## Calculated band gaps for crystals of space group Cm

The table lists the band gaps of 11 crystals of space group Cm, as calculated with r2SCAN in GPAW. Prior to these calculations, the structures had been relaxed with rev-vdW-DF2. The mean atomic mass is not a calculated result but follows from the formula.

\begin{tabular}{lrr}
\hline
crystal & mean atomic mass (u) & band gap (eV) \\
\hline
ZnGeO2 & 43 & 2.389 \\
GeSn3O4 & 62 & 1.669 \\
MgGeO2 & 32 & 1.646 \\
Ge4TeSeS2 & 70 & 0.965 \\
Sn4Se5S3 & 80 & 0.946 \\
CdGeSn2O4 & 61 & 0.695 \\
GaB3AsN3 & 27 & 0.586 \\
PtSnSe2S2 & 89 & 0.515 \\
Pt2Se3S & 110 & 0.000 \\
Re2Se3S & 107 & 0.000 \\
Ge2BiSb3Te8 & 124 & 0.000 \\
\hline
\end{tabular}

Crystals with a larger band gap tend to have a lower mean atomic mass. GeSn3O4 does not follow this tendency. Compared with GaB3AsN3, it has the larger band gap (1.669 eV against 0.586 eV), but the higher mean atomic mass (62 u against 27 u).

Ge4TeSeS2 and CdGeSn2O4 also run counter to the tendency, since for Ge4TeSeS2 a larger band gap (0.965 eV vs. 0.695 eV for CdGeSn2O4) is accompanied by a higher mean atomic mass (70 u vs. 61 u for CdGeSn2O4). A mean band gap of 1.600 eV is found for the 4 crystals that contain oxygen, compared with 0.430 eV for the rest.